Computed substitution energy, change in volume per atom and distance to the site's neighbours for silver-doped crystals that contain silicon

Using UPET at the PET-OMat-S level, I obtained the substitution energy, change in volume per atom and distance to the site's neighbours of 14 silver-doped crystals that contain silicon, as listed below.

```
crystal,crystal structure,defect,substitution energy (eV),change in volume (%),mean distance to neighbours (Å)
CoNiSi4,R-3m,"Ag-doped, cell of 24 atoms",3.44,4.62,2.50
CoNi3Si8,Pm-3m,"Ag-doped, cell of 24 atoms",3.19,4.18,2.50
CoSi2,fluorite,"Ag-doped, cell of 24 atoms",2.72,4.13,2.52
SiGe3O8,Cmmm,"Ag-doped, cell of 48 atoms",9.80,3.42,2.04
HfNi2Si2,I4/mmm,"Ag-doped, cell of 25 atoms",2.05,2.51,2.42
Co3NiSi8,Pm-3m,"Ag-doped, cell of 48 atoms",2.84,2.01,2.51
RuSi,CsCl type,"Ag-doped, cell of 32 atoms",3.73,1.73,2.63
TiSi,Pnma,"Ag-doped, cell of 32 atoms",2.31,1.68,2.67
BaPtSi3,I4mm,"Ag-doped, cell of 25 atoms",2.07,1.38,2.63
LaIrSi3,I4mm,"Ag-doped, cell of 25 atoms",2.71,1.14,2.53
NiPdSi2,Pmn2_1,"Ag-doped, cell of 32 atoms",2.09,0.83,2.65
Pt4Si3Ge,Pm,"Ag-doped, cell of 32 atoms",1.89,0.83,2.75
TiVSiGe,Pmm2,"Ag-doped, cell of 32 atoms",1.87,0.63,2.83
ScAuSi,P-6m2,"Ag-doped, cell of 24 atoms",0.93,0.13,2.54
```

The change in volume per atom is largest for Ag-doped CoNiSi4, with 4.62 %, and smallest for Ag-doped ScAuSi, with 0.13 %. Crystals with a larger change in volume per atom mostly have a higher substitution energy as well.

I note an exception in Ag-doped CoSi2 and Ag-doped RuSi: Ag-doped CoSi2 has the larger change in volume per atom (4.13 %, against 1.73 % for Ag-doped RuSi), while its substitution energy of 2.72 eV is lower than the 3.73 eV of Ag-doped RuSi. The same happens for Ag-doped HfNi2Si2 and Ag-doped LaIrSi3. Of the two, Ag-doped HfNi2Si2 has the larger change in volume per atom (2.51 %, compared with 1.14 % for Ag-doped LaIrSi3), and still its substitution energy, 2.05 eV, is lower than the 2.71 eV I get for Ag-doped LaIrSi3. The 4 crystals that contain cobalt have a mean change in volume per atom of 3.73 %. For the others the mean is 1.43 %.

I treat the defects as neutral and take the pure elements as the source and sink of exchanged atoms.